### Crystals of space group I4/mmm: calculated elastic constant C11, elastic constant C13, Debye temperature and formation energy

We calculated the elastic constant C11, elastic constant C13, Debye temperature and formation energy of 10 crystals of space group I4/mmm with PET-OMat-S in UPET 0.3.1. The results are collected in the table.

```
crystal     C11 (GPa)  C13 (GPa)  elastic Debye temperature (K)  formation energy (eV/atom)
LaMo2B2        179.55         36                            375                      -0.101
TiAl2Co2       196.66        123                            505                      -0.334
ZrHf3N4        515.03        119                            487                      -1.810
YSc2AlN4       318.62        119                            770                      -1.577
Zr2TaN3        414.81        132                            494                      -1.508
AlCu8          225.10        120                            358                      -0.085
NbSi2          218.98         86                            573                      -0.424
AgW4           319.70        189                            276                       0.449
Cu3Ir          212.50        164                            293                       0.143
Ni2Ir3Si10     218.99        153                            312                      -0.448
```

Of the crystals listed, YSc2AlN4 has the highest Debye temperature (770 K) and AgW4 the lowest (276 K). Crystals with a higher Debye temperature mostly have a lower formation energy. The tendency fails for NbSi2 and ZrHf3N4. Although NbSi2 has the higher Debye temperature, 573 K against 487 K, its formation energy of -0.424 eV/atom is higher than the -1.810 eV/atom of ZrHf3N4. The same holds for LaMo2B2 relative to Ni2Ir3Si10: the Debye temperature is higher for LaMo2B2 (375 K vs. 312 K), whereas the formation energy is higher (-0.101 eV/atom vs. -0.448 eV/atom). Of the crystals in the table, 3 contain nitrogen. Their mean Debye temperature is 584 K, while the others average 385 K.